Data set of crystals of space group P312 with density and lattice parameter a

With MACE-MPA-0+D3(BJ) in MACE, the density and lattice parameter a were calculated for 11 crystals of space group P312. The table collects the results. The mean atomic mass is not a result of the calculations. It follows directly from the chemical formula.

```
crystal    mean atomic mass (u)  density (g/cm³)  a (Å)
SrMnSO6                   30.07             4.16  4.863
SrMnSeO6                  35.28             4.57  4.979
Si3GeO8                   23.74             2.43  5.060
CaSbAsO6                  36.97             4.88  5.079
SiGeO4                    27.45             2.73  5.090
SrMnWO6                   46.93             5.68  5.157
GeSnO4                    42.56             3.43  5.415
TiGeO4                    30.75             2.49  5.488
ScInCu2O4                 43.86             5.41  5.684
SiPbCl6                   56.00             3.04  6.852
BiSbI6                   136.52             5.45  7.418
```

Crystals with a higher mean atomic mass mostly have a larger lattice parameter a as well, though the rule does not hold for every pair. One exception is SrMnSeO6: its mean atomic mass is higher than that of SiGeO4 (35.28 u against 27.45 u), yet its lattice parameter a is smaller, at 4.979 Å against 5.090 Å. Averaged over the 3 crystals that contain strontium, the lattice parameter a is 5.000 Å, against 5.761 Å for the rest.